Elastic constant C12, Debye temperature and minimum optical phonon frequency for a set of crystals of space group P3m1

Table contents: elastic constant C12, Debye temperature and minimum optical phonon frequency of 13 crystals of space group P3m1, from GFN1-xTB calculations performed with tblite.

```
crystal      C12 (GPa)  elastic Debye temperature (K)  min. optical phonon at Γ (cm⁻¹)
Al2Ga4SbAs5      59.35                         232.82                             22.1
Si6GeSn5         46.95                         236.47                             20.6
AlIn5As2P4       50.81                         244.22                             23.1
AlGa2As3         37.61                         286.36                             42.8
AlGaIn4P6        50.31                         299.74                             32.5
AlGa3SbP3        60.36                         304.44                             30.7
Al6SbP5          70.21                         328.86                             19.5
Ga5In3P8         48.31                         330.87                             28.5
Si4GeSn          49.92                         346.67                             42.4
Al3GaIn2P6       50.10                         357.90                             34.5
Al5InP6          51.78                         403.27                             40.1
GaAlP2           47.25                         419.99                             82.7
Si7GeSnC7        92.19                         698.07                             53.6
```

GaAlP2 has the highest minimum optical phonon frequency in the table (82.7 cm⁻¹), and Al6SbP5 has the lowest minimum optical phonon frequency (19.5 cm⁻¹). A higher minimum optical phonon frequency is mostly accompanied by a higher Debye temperature. For AlGa2As3 and Ga5In3P8 the trend does not hold: AlGa2As3 has the higher minimum optical phonon frequency (42.8 cm⁻¹, 28.5 cm⁻¹ for Ga5In3P8), and its Debye temperature of 286.36 K is lower than the 330.87 K of Ga5In3P8.